The table lists ionisation energy, effective hole mass and effective electron mass for 10 sheets that contain sulfur, calculated with LDA in GPAW 26.7.0. The geometries were taken from a previous relaxation with r2SCAN+D3(BJ).

| crystal | form | ionisation energy (eV) | hole mass (mₑ) | electron mass (mₑ) |
|---|---|---|---|---|
| Ga2SeS | 2 layers | 5.838 | 2.868 | 0.17 |
| WMoSe2S2 | 2 layers | 5.429 | 1.373 | 0.47 |
| ZnPS3 | single layer | 6.206 | 0.466 | 0.25 |
| SnSeS | 3 layers | 6.370 | 0.386 | 0.34 |
| MoS2 | single layer | 6.159 | 0.383 | 0.44 |
| HfS2 | 2 layers | 6.515 | 0.241 | 0.43 |
| Hf3SeS5 | 2 layers | 6.380 | 0.223 | 0.41 |
| Hf3Se5S | single layer | 5.868 | 0.178 | 0.34 |
| HfSeS | 3 layers | 6.006 | 0.176 | 0.33 |
| Zr2Se3S | 2 layers | 5.888 | 0.165 | 0.39 |

No clear relation between effective hole mass and ionisation energy is seen in this table.